Degree of spin polarisation near the Fermi level, density of states near the Fermi level and maximum atomic spin moment for crystals that contain cobalt

This page collects calculated degree of spin polarisation near the Fermi level, density of states near the Fermi level and maximum atomic spin moment for 10 crystals that contain cobalt. The calculations used TPSS as implemented in VASP 6.6.1. The geometries used here were relaxed with PBEsol in a separate step. The column for mean atomic mass is taken from the formula of each crystal rather than calculated.

| crystal | structure | mean atomic mass (u) | degree of spin polarisation (%) | DOS within 0.2 eV of the Fermi level (states/eV per atom) | max. spin moment of an atom (μB) |
|---|---|---|---|---|---|
| Cs2CoCuF6 | Fm-3m | 50 | 80 | 1.339 | 2.834 |
| La2ZrCoO6 | P4/mmm | 52 | 48 | 0.107 | 0.943 |
| Cs2CoAgF6 | Fm-3m | 55 | 70 | 0.978 | 2.826 |
| Co2NiCu2 | Immm | 61 | 58 | 0.843 | 1.593 |
| CoCu | Pmmn | 61 | 61 | 0.856 | 1.524 |
| CoRuBi2O6 | C2/m | 67 | 12 | 0.303 | 0.958 |
| CoNi2Ru | P-6m2 | 69 | 35 | 1.330 | 1.780 |
| MnAl5Co2PtIr | Pm | 70 | 57 | 0.372 | 1.107 |
| CoPd | WC type | 83 | 73 | 0.978 | 1.935 |
| CoAg2 | CdI2 type | 92 | 61 | 0.708 | 1.796 |

Cs2CoCuF6 has the highest degree of spin polarisation near the Fermi level, at 80 %. CoRuBi2O6 has the lowest, at 12 %. Sorting by degree of spin polarisation near the Fermi level roughly sorts by maximum atomic spin moment too: a higher degree of spin polarisation near the Fermi level mostly goes with a larger maximum atomic spin moment. CoCu and CoNi2Ru break the pattern. CoCu has the higher degree of spin polarisation near the Fermi level, 61 % to 35 %, but its maximum atomic spin moment is smaller, 1.524 μB to 1.780 μB.